This table covers 9 crystals that contain germanium. Its columns give the band gaps. The numbers come from HSEsol calculations run in VASP 6.6.1. Before these calculations, the structures were relaxed. The method used for that step was PBE. The mean atomic mass is not a calculated result. It follows directly from the chemical formula.

```
crystal             band gap (eV)  mean atomic mass (u)
SiGeSn2O8 (Immm)              2.9                  38.8
TiGe (zinc blende)            0.7                  60.2
Si5Ge3 (Pm)                   0.8                  44.8
K2GeO3 (C2/c)                 4.1                  33.1
GeTe2 (rutile)                0.0                 109.3
GeSnBi2O7 (Imma)              3.6                  65.6
W2MoSi5Ge (P1)                0.3                  75.2
Si7Ge (P-43m)                 0.9                  33.7
Li2GeSe2S (Cc)                2.6                  46.1
```

Which crystal has the largest band gap? The answer is K2GeO3, with 4.1 eV. The smallest band gap is found for GeTe2, with 0.0 eV. A pattern appears when we sort by band gap. As the band gap becomes larger, the mean atomic mass mostly becomes lower. Some crystals may break the pattern.

The trend has exceptions, and GeSnBi2O7 and Si5Ge3 are one example. GeSnBi2O7 has a larger band gap than Si5Ge3 (3.6 eV versus 0.8 eV). Still, the mean atomic mass of GeSnBi2O7 is higher (65.6 u versus 44.8 u). Let us compare averages. The 3 crystals that contain oxygen have a mean band gap of 3.5 eV. The rest have a mean band gap of 0.9 eV.